For 10 crystals that contain chlorine we calculated the elastic constant C33 and elastic constant C13 with MACE-MPA-0 in MACE, and the results are gathered in the table below.

```
crystal	structure	C33 (GPa)	C13 (GPa)
ZnNiPCl	I-4m2	114.77	51.2
La3YCl4O4	I4mm	57.10	46.8
Na6IClO2	P4/mmm	56.08	15.4
LiInAsCl	R3m	48.04	10.1
Cs2Sr2Br3Cl3	P-4m2	45.43	6.5
Rb6IClO2	P4/mmm	38.95	10.2
Sn8Sb4BrCl3	R-3m	36.38	24.9
Cs2GaAgCl6	P-3m1	34.08	3.7
KSe3Cl	R3m	23.85	2.9
Cs4VBiCl12	R-3m	4.96	2.4
```

Of all the crystals in the table, ZnNiPCl has the highest elastic constant C33 at 114.77 GPa, while Cs4VBiCl12 has the lowest at 4.96 GPa. There is a general tendency for the elastic constant C13 to be higher in crystals whose elastic constant C33 is higher, with some exceptions. The tendency does not hold for LiInAsCl and Sn8Sb4BrCl3. Although the elastic constant C33 of LiInAsCl is higher (48.04 GPa against 36.38 GPa), its elastic constant C13 is lower than that of Sn8Sb4BrCl3 (10.1 GPa against 24.9 GPa). Taken as a group, the 3 crystals that contain caesium have a mean elastic constant C33 of 28.16 GPa, the others one of 53.60 GPa.